I ran r2SCAN calculations in VASP for 11 crystals that contain indium. The table gives their band gaps. The structures were not relaxed with the method used here. That step was done with PBEsol. Unlike the other columns, the mean atomic mass is fixed by the formula.

```
crystal	band gap (eV)	mean atomic mass (u)
ScAlIn2O6 (P-6m2)	2.891	39.76
InHO2 (Pmn2_1)	2.660	36.96
AlIn2N3 (I-4m2)	0.893	49.77
GaInN2 (Pmc2_1)	0.874	53.14
In7As3P4 (Cm)	0.677	82.31
In3As2P (P3m1)	0.408	87.55
YAlInN3 (P4mm)	0.406	45.45
InAgO3 (R3m)	0.000	54.14
Mn3InC (Pm-3m)	0.000	58.33
In4Ni5Cu3 (P3m1)	0.000	78.62
Zr3In2Pb3N2 (P-4m2)	0.000	115.29
```

Mean atomic mass and band gap mostly move in opposite directions. Where the mean atomic mass is higher, the band gap is usually smaller. Against this, In3As2P has a higher mean atomic mass than InAgO3 (87.55 u against 54.14 u). Its band gap, 0.408 eV, is larger than that of InAgO3, 0.000 eV. GaInN2 and YAlInN3 also go against the tendency. With 53.14 u against 45.45 u, GaInN2 has the higher mean atomic mass. Its band gap of 0.874 eV is still larger than the 0.406 eV of YAlInN3.